Below are 10 crystals that contain tellurium. Their density and volume per atom were calculated with PBE0. The program was VASP. The column with the mean atomic mass needs no calculation. The formula determines it.

| crystal | structure | density (g/cm³) | mean atomic mass (u) | volume per atom (Å³) |
|---|---|---|---|---|
| AlAuTe2 | I-42d | 6.655 | 119.8 | 29.887 |
| NaAlCd2Te4 | I-42m | 4.690 | 98.1 | 34.752 |
| AlCuTe2 | I-42d | 5.189 | 86.4 | 27.657 |
| AlAgTe2 | I-42d | 5.271 | 97.5 | 30.723 |
| ZnTe | P6_422 | 6.170 | 96.5 | 25.966 |
| LiAlCd2Te4 | I-42m | 4.903 | 96.1 | 32.560 |
| CdTe | P6_422 | 6.385 | 120.0 | 31.211 |
| AlCd2AuTe4 | I-42m | 6.125 | 119.9 | 32.505 |
| HgPbTe2 | P-4m2 | 6.638 | 165.7 | 41.466 |
| AgBiTe2 | R-3m | 8.085 | 143.0 | 29.372 |

No crystal in the table has a density above that of AgBiTe2, which is 8.085 g/cm³. No crystal has one below that of NaAlCd2Te4, which is 4.690 g/cm³. The mean atomic mass and the density tend to rise together. There may be exceptions.

Not every pair follows the trend. For NaAlCd2Te4, the mean atomic mass is 98.1 u and the density is 4.690 g/cm³. For AlCuTe2, they are 86.4 u and 5.189 g/cm³. So NaAlCd2Te4 has the higher mean atomic mass but the lower density. Compare NaAlCd2Te4 with AlCuTe2. NaAlCd2Te4 has the heavier atoms. But its volume per atom is 34.752 Å³, while that of AlCuTe2 is 27.657 Å³. Because density is mass over volume, the larger volume makes NaAlCd2Te4 the less dense crystal. Split the table into two groups. The 6 crystals that contain aluminium have a mean density of 5.472 g/cm³. The rest have a mean of 6.819 g/cm³. NaAlCd2Te4 and ZnTe have nearly the same mean atomic mass: 98.1 u and 96.5 u. Their densities differ clearly: 4.690 g/cm³ and 6.170 g/cm³.